The table covers 9 crystals that contain palladium. For each one it lists the mean nearest-neighbour distance, formation energy and density, as calculated in VASP with PBE.

| crystal | mean nearest-neighbour distance (Å) | formation energy (eV/atom) | density (g/cm³) |
|---|---|---|---|
| CoPd2Si6 (Immm) | 2.37 | −0.3009 | 5.42 |
| PdBi (NiAs type) | 2.88 | −0.3018 | 11.26 |
| SrPdPt (Imma) | 2.94 | −0.7457 | 10.47 |
| Cu2AuPdSn2 (Cmcm) | 2.69 | −0.1774 | 10.30 |
| SrPd2AsP (P4mm) | 2.65 | −0.7819 | 6.89 |
| Ti4Ni2PdPtSi4 (Pm) | 2.44 | −0.8863 | 7.10 |
| CoPd2RuSi8 (P2/m) | 2.37 | −0.3094 | 5.49 |
| Ba2Pd4SbAsP2 (I4mm) | 2.68 | −0.7487 | 6.94 |
| AuPd (CsCl type) | 2.79 | −0.0711 | 15.11 |

A higher density usually goes with a larger mean nearest-neighbour distance in this table. This is a tendency, and it has exceptions. The tendency does not hold everywhere. Take AuPd and SrPdPt: AuPd has the higher density, 15.11 g/cm³ against 10.47 g/cm³, but its mean nearest-neighbour distance of 2.79 Å is smaller than the 2.94 Å of SrPdPt. The mean density is 6.00 g/cm³ for the 3 crystals that contain silicon and 10.16 g/cm³ for all the others.